Lattice parameter a, formation energy and density of crystals with the wurtzite structure that contain antimony

Below you'll find the lattice parameter a, formation energy and density of 6 crystals with the wurtzite structure that contain antimony. Everything was calculated in UPET 0.3.1 at the PET-OMat-S level. Just to be clear, the mean atomic mass comes from the formula, not from the calculations.

```
crystal   a (Å)  formation energy (eV/atom)  density (g/cm³)  mean atomic mass (u)
BSb      3.7174                       0.389            5.998                 66.28
AlSb     4.3992                      -0.143            4.084                 74.37
GaSb     4.3886                      -0.138            5.293                 95.74
CdSb     4.2599                       0.154            5.777                117.09
InSb     4.6883                      -0.113            5.379                118.29
BiSb     5.3655                       0.133            6.639                165.37
```

Of all the crystals listed, BiSb comes out with the largest lattice parameter a, 5.3655 Å, while BSb has the smallest, 3.7174 Å. Roughly speaking, crystals with a higher mean atomic mass tend to have a larger lattice parameter a too. CdSb and AlSb don't follow the trend. The mean atomic mass of CdSb is 117.09 u, that of AlSb 74.37 u, yet CdSb has the smaller lattice parameter a: 4.2599 Å against 4.3992 Å. Look at BSb 3.7174 Å, AlSb 4.3992 Å, GaSb 4.3886 Å, InSb 4.6883 Å. One element moves down the group, and lattice parameter a doesn't move in a single direction.